## Crystals that contain lead and their calculated longitudinal speed of sound and elastic constant C12

We take 15 crystals that contain lead and compare their longitudinal speed of sound and elastic constant C12, calculated with PBEsol using VASP.

\begin{tabular}{lrr}
\hline
crystal & longitudinal speed of sound (km/s) & C12 (GPa) \\
\hline
GePbTeSe (R3m) & 3.31 & 22.00 \\
Na2CdPb (F-43m) & 2.76 & 23.54 \\
Li2MgPb (P6\_3/mmc) & 3.52 & 29.02 \\
PbSnS2 (R-3m) & 4.00 & 30.43 \\
Cd3PbTe4 (P-43m) & 2.71 & 33.10 \\
HgPb2TeS2 (P3m1) & 2.23 & 52.59 \\
SnPb2Se3 (I4/mmm) & 3.52 & 57.71 \\
PbF2 (fluorite) & 3.71 & 59.44 \\
PtPb2 (fluorite) & 2.79 & 63.99 \\
Si2PbC3 (P6\_3mc) & 7.02 & 90.37 \\
CaPbO3 (R-3) & 5.06 & 108.97 \\
NbRhPb (half-Heusler) & 4.58 & 122.87 \\
CaGe2PbO6 (Fm-3m) & 6.81 & 124.43 \\
CdPbO3 (R-3) & 4.49 & 126.35 \\
TaAlPb2O6 (Fm-3m) & 5.66 & 133.85 \\
\hline
\end{tabular}

- Crystals with a higher elastic constant C12 tend to have a higher longitudinal speed of sound as well, though not in every case.
- Take PtPb2 and PbSnS2: the elastic constant C12 is higher for PtPb2 (63.99 GPa against 30.43 GPa), but the longitudinal speed of sound is lower (2.79 km/s against 4.00 km/s).
- HgPb2TeS2 and GePbTeSe break the trend too: HgPb2TeS2 has the higher elastic constant C12, 52.59 GPa against 22.00 GPa, yet its longitudinal speed of sound is lower, 2.23 km/s against 3.31 km/s.
- Averaged over the 4 crystals that contain oxygen, the elastic constant C12 is 123.40 GPa, against 53.19 GPa for the rest.